For 9 crystals that contain carbon, the density and density of states near the Fermi level given here were calculated with r2SCAN, using the unnamed plane-wave code.

```
crystal            density (g/cm³)  DOS within 0.2 eV of the Fermi level (states/eV per atom)
ZrTaC2 (P4/nmm)             10.238                                                      0.219
ZrTiC (R3m)                  5.514                                                      0.572
NbVC2 (R-3m)                 6.891                                                      0.426
V5CN4 (R-3m)                 6.172                                                      0.725
Ge2SnPb2C (I-4m2)            7.272                                                      0.231
ZrHf2C3 (I4/mmm)            10.564                                                      0.118
ZrHfCN (P3m1)                9.953                                                      0.285
CuC6 (P6/mmm)                3.547                                                      0.265
Mo4C3 (Cmmm)                 8.927                                                      0.405
```

In general, the density tends to be lower where the density of states near the Fermi level is higher, though not in every case. For NbVC2 (density of states near the Fermi level 0.426 states/eV per atom, density 6.891 g/cm³) and CuC6 (density of states near the Fermi level 0.265 states/eV per atom, density 3.547 g/cm³), the tendency fails: the higher density of states near the Fermi level belongs to NbVC2, yet its density is higher.

The density ranges from 3.547 g/cm³ for CuC6 to 10.564 g/cm³ for ZrHf2C3. For the 4 crystals in the table that contain zirconium, the mean density comes to 9.067 g/cm³. The remaining crystals have a mean of 6.562 g/cm³.